For 11 films with (110) faces that contain silicon, the density of states near the Fermi level, surface energy and work function were computed with PBE using VASP, and the results are collected in the following table.

| crystal | crystal structure | film | DOS within 0.2 eV of the Fermi level (states/eV per atom) | surface energy (J/m²) | work function (eV) |
|---|---|---|---|---|---|
| Si4C(110) | C2/m | 9.5 Å | 0.3 | 1.0 | 4.4 |
| HfSi2(110) | Cmcm | 10.7 Å | 0.4 | 1.8 | 3.2 |
| WSi2(110) | I4/mmm | 11.4 Å | 0.5 | 2.3 | 4.3 |
| TiVSi4(110) | F222 | 8.1 Å | 0.7 | 2.3 | 4.1 |
| Ti3Co2NiSi3(110) | Amm2 | 3.5 Å | 0.8 | 2.3 | 3.8 |
| NbNiSi(110) | half-Heusler | 4.0 Å | 1.2 | 2.0 | 4.3 |
| CoNiSi4(110) | I4_1/amd | 7.6 Å | 0.4 | 1.5 | 5.0 |
| HfTiSi2(110) | P2_1/m | 9.0 Å | 0.7 | 2.1 | 3.4 |
| MnNi2Si(110) | Heusler | 8.1 Å | 0.6 | 1.5 | 4.6 |
| HfTiSi4(110) | F222 | 6.4 Å | 0.5 | 2.1 | 4.0 |
| Ni2Si(110) | antifluorite | 5.6 Å | 0.4 | 1.5 | 4.7 |

The lowest density of states near the Fermi level was calculated for Si4C(110), 0.3 states/eV per atom, whereas NbNiSi(110) reaches the highest density of states near the Fermi level in the set, 1.2 states/eV per atom. The densities of states near the Fermi level roughly follow the surface energies, with the higher densities of states near the Fermi level found mostly among the crystals of higher surface energy. Compare WSi2(110) and NbNiSi(110): the surface energy is higher for WSi2(110) (2.3 J/m² against 2.0 J/m²), whereas the density of states near the Fermi level of WSi2(110) is lower (0.5 states/eV per atom against 1.2 states/eV per atom). This does not follow the tendency. Similarly, the results for HfSi2(110) and MnNi2Si(110) do not fit the tendency. With 1.8 J/m² and 1.5 J/m², respectively, the surface energy is higher for HfSi2(110), but the density of states near the Fermi level of HfSi2(110), 0.4 states/eV per atom, is lower than that of MnNi2Si(110), 0.6 states/eV per atom.